For 6 crystals that contain strontium, the effective electron mass and volume per atom were calculated with PBE using VASP, and the results are collected below.

```
crystal	electron mass (mₑ)	volume per atom (Å³)
SrHfAl2O6 (Imm2)	1.201	10.60
SrScTaZnO6 (F-43m)	1.269	12.68
Sr2ZrHfO6 (Pmna)	0.642	14.05
SrSn2PbO6 (I4mm)	0.218	14.13
BaSrHfSnO6 (P4_2/m)	0.370	14.26
Sr3Zr2O7 (I4/mmm)	0.538	15.27
```

Crystals with a larger volume per atom mostly have a smaller effective electron mass. It does not hold for Sr3Zr2O7 and SrSn2PbO6. Here the crystal with the larger volume per atom, Sr3Zr2O7 (15.27 Å³ against 14.13 Å³), is also the one whose effective electron mass is larger (0.538 mₑ against 0.218 mₑ). Although the volume per atom is almost the same for Sr2ZrHfO6 and SrSn2PbO6, at 14.05 Å³ and 14.13 Å³, the effective electron mass differs clearly: 0.642 mₑ against 0.218 mₑ. The largest volume per atom belongs to Sr3Zr2O7, and the smallest to SrHfAl2O6.